### Calculated values of minimum optical phonon frequency and elastic constant C11 for crystals of space group P-6m2

The table lists the minimum optical phonon frequency and elastic constant C11 of 12 crystals of space group P-6m2, calculated with PET-OMat-S in UPET.

```
crystal,min. optical phonon at Γ (cm⁻¹),C11 (GPa)
NiRu3,130.0,466.8
Mn2TeSe,108.6,58.0
Mg2TeSe,101.2,88.4
K6AsP,50.6,21.2
Co9Mo,46.6,297.4
NiRu11,41.7,512.6
Rb3BrCl2,37.7,19.8
VIn2CS,23.8,134.6
Al7Co,22.5,132.1
Ba3BiP,14.5,26.8
ZrCo6Ge5Sn,-107.0,267.3
CaY2SnS6,-129.0,69.6
```

Values of the minimum optical phonon frequency lie between -129.0 cm⁻¹, for CaY2SnS6, and 130.0 cm⁻¹, for NiRu3. No systematic trend connects the elastic constant C11 with the minimum optical phonon frequency in the table. Negative entries in the table denote imaginary phonon frequencies, which indicate that the structure is not stable in this form.